### Results for crystals that contain boron: volume per atom, density and density of states near the Fermi level

Runs with revPBE in GPAW give the volume per atom, density and density of states near the Fermi level of 6 crystals that contain boron shown below. The mean atomic mass is not a calculated result. It follows from the formula.

```
crystal,structure,volume per atom (Å³),density (g/cm³),DOS within 0.2 eV of the Fermi level (states/eV per atom),mean atomic mass (u)
W2SiB,P-6m2,13.311,12.7,0.619,101.64
HfTiB2,Pmc2_1,12.072,8.5,0.505,61.99
MgNi3B,Pm-3m,11.782,6.0,0.770,42.24
VB2,P6/mmm,7.993,5.0,0.426,24.19
InBP2,P3m1,18.685,4.2,0.080,46.89
ScB2,P6/mmm,10.173,3.6,0.311,22.19
```

A higher density of states near the Fermi level mostly goes with a higher density. Compare MgNi3B with W2SiB: the density of states near the Fermi level of MgNi3B is higher at 0.770 states/eV per atom (against 0.619 states/eV per atom), but its density of 6.0 g/cm³ is lower than the 12.7 g/cm³ of W2SiB. The highest density of states near the Fermi level belongs to MgNi3B (0.770 states/eV per atom), the lowest to InBP2 (0.080 states/eV per atom).